## Table of formation energy, density and c-axis product of resistivity and mean free path for crystals of four elements

The table below gives the formation energy, density and c-axis product of resistivity and mean free path for 10 crystals of four elements, all of them calculated with PBE in VASP. PBE usually gives volumes slightly larger than measured, and hence densities that are slightly too low.

```json
[
  {"crystal": "ZrWMoC2 (R3m)", "formation energy (eV/atom)": -0.20, "density (g/cm³)": 10.116, "c-axis product of resistivity and mean free path (×10⁻¹⁶ Ω m²)": 10.5},
  {"crystal": "VWAsC (R3m)", "formation energy (eV/atom)": -0.22, "density (g/cm³)": 10.344, "c-axis product of resistivity and mean free path (×10⁻¹⁶ Ω m²)": 10.8},
  {"crystal": "Zr2NbCN2 (P3m1)", "formation energy (eV/atom)": -1.34, "density (g/cm³)": 7.330, "c-axis product of resistivity and mean free path (×10⁻¹⁶ Ω m²)": 11.0},
  {"crystal": "HfTi2CN2 (P3m1)", "formation energy (eV/atom)": -1.47, "density (g/cm³)": 8.229, "c-axis product of resistivity and mean free path (×10⁻¹⁶ Ω m²)": 11.8},
  {"crystal": "HfNbWC3 (P3m1)", "formation energy (eV/atom)": -0.51, "density (g/cm³)": 11.986, "c-axis product of resistivity and mean free path (×10⁻¹⁶ Ω m²)": 12.7},
  {"crystal": "CuAuSnBi (P3m1)", "formation energy (eV/atom)": -0.05, "density (g/cm³)": 10.626, "c-axis product of resistivity and mean free path (×10⁻¹⁶ Ω m²)": 13.0},
  {"crystal": "CuAgIrRu (P3m1)", "formation energy (eV/atom)": 0.18, "density (g/cm³)": 13.196, "c-axis product of resistivity and mean free path (×10⁻¹⁶ Ω m²)": 14.5},
  {"crystal": "ZrNbCN (P3m1)", "formation energy (eV/atom)": -1.07, "density (g/cm³)": 7.450, "c-axis product of resistivity and mean free path (×10⁻¹⁶ Ω m²)": 15.1},
  {"crystal": "Zr2VCN2 (P3m1)", "formation energy (eV/atom)": -1.25, "density (g/cm³)": 6.731, "c-axis product of resistivity and mean free path (×10⁻¹⁶ Ω m²)": 17.7},
  {"crystal": "HfWCN (P3m1)", "formation energy (eV/atom)": -0.61, "density (g/cm³)": 14.258, "c-axis product of resistivity and mean free path (×10⁻¹⁶ Ω m²)": 116.3}
]
```

The calculated c-axis product of resistivity and mean free path is smallest for ZrWMoC2, with 10.5 ×10⁻¹⁶ Ω m², and largest for HfWCN, with 116.3 ×10⁻¹⁶ Ω m². I see no systematic connection between the c-axis product of resistivity and mean free path and the density in these data.